**Density, formation energy and volume per atom for a set of crystals of space group Pm**

For 18 crystals of space group Pm we tabulate the density, formation energy and volume per atom. These are computed results, obtained with PET-OMAD-S using UPET. We include the mean atomic mass for comparison, but it is derived from the formula rather than from the calculations.

| crystal | density (g/cm³) | mean atomic mass (u) | formation energy (eV/atom) | volume per atom (Å³) |
|---|---|---|---|---|
| Si3C | 2.706 | 24 | 0.24 | 14.771 |
| Al5GaAs6 | 3.957 | 55 | -0.41 | 22.879 |
| Mg3CdTe2Se2 | 4.139 | 75 | -0.85 | 30.010 |
| Al2Ga2SbAs3 | 4.635 | 67 | -0.30 | 24.179 |
| AlGaInB5N8 | 4.767 | 24 | -0.63 | 8.222 |
| SiGe5N8 | 4.960 | 36 | -0.37 | 12.036 |
| Ga4As3P | 5.039 | 67 | -0.33 | 22.021 |
| Ga8As7P | 5.166 | 70 | -0.32 | 22.366 |
| Zn4Cd4TeSe3S4 | 5.183 | 75 | -0.61 | 24.110 |
| GaInSbP | 5.236 | 84 | -0.14 | 26.740 |
| YGa2BN4 | 5.518 | 37 | -0.73 | 11.105 |
| GaIn5As6 | 5.538 | 91 | -0.21 | 27.317 |
| Ga5In3Sb8 | 5.622 | 104 | -0.09 | 30.777 |
| Mg3ZnGe4Te12 | 5.661 | 98 | -0.22 | 28.747 |
| GeSn5N8 | 5.939 | 56 | 0.16 | 15.543 |
| Cd2HgTe3 | 6.505 | 135 | -0.30 | 34.385 |
| PdPt3Si4 | 11.283 | 100 | -0.71 | 14.790 |
| Pt4Si3Ge | 12.806 | 117 | -0.68 | 15.191 |

The mean atomic mass and the density tend to rise together: a higher mean atomic mass mostly goes with a higher density. The trend does not hold for Mg3CdTe2Se2 and YGa2BN4. Although the mean atomic mass of Mg3CdTe2Se2 is higher (75 u against 37 u), its density of 4.139 g/cm³ is lower than the 5.518 g/cm³ of YGa2BN4. It may seem odd that Mg3CdTe2Se2, with the heavier atoms, is less dense than YGa2BN4. The explanation is simply that its atoms take up more room (30.010 Å³ against 11.105 Å³), and density is mean atomic mass over volume per atom. The 4 crystals that contain silicon have a mean density of 7.939 g/cm³, the others a mean of 5.207 g/cm³.

Calculations of this kind do not show whether all of these crystals can actually be made, and some of them exist only on paper.